Calculated mean nearest-neighbour distance and density of states near the Fermi level of sheets that contain tellurium

For 7 sheets that contain tellurium, the mean nearest-neighbour distance and density of states near the Fermi level were calculated with AM05 using Quantum ESPRESSO, and the results are collected below.

<table>
<tr><th>crystal</th><th>mean nearest-neighbour distance (Å)</th><th>DOS within 0.2 eV of the Fermi level (states/eV per atom)</th></tr>
<tr><td>SnTe2</td><td>2.9369</td><td>0.48</td></tr>
<tr><td>ZrTe2</td><td>2.8847</td><td>0.33</td></tr>
<tr><td>TiTe2</td><td>2.7481</td><td>0.48</td></tr>
<tr><td>Pd2TeSe</td><td>2.5104</td><td>0.72</td></tr>
<tr><td>Cu2TeSe</td><td>2.4226</td><td>0.50</td></tr>
<tr><td>Mn2TeSe</td><td>2.3983</td><td>0.93</td></tr>
<tr><td>Ni2TeSe</td><td>2.3375</td><td>0.92</td></tr>
</table>

The density of states near the Fermi level is highest for Mn2TeSe, at 0.93 states/eV per atom, and lowest for ZrTe2, at 0.33 states/eV per atom. Across the table, a higher density of states near the Fermi level generally occurs with a smaller mean nearest-neighbour distance. The trend does not hold for SnTe2 and ZrTe2, among others: SnTe2 has the higher density of states near the Fermi level of the two (0.48 states/eV per atom against 0.33 states/eV per atom) but a larger mean nearest-neighbour distance (2.9369 Å against 2.8847 Å). The 4 crystals that contain selenium have a mean density of states near the Fermi level of 0.77 states/eV per atom, the others one of 0.43 states/eV per atom.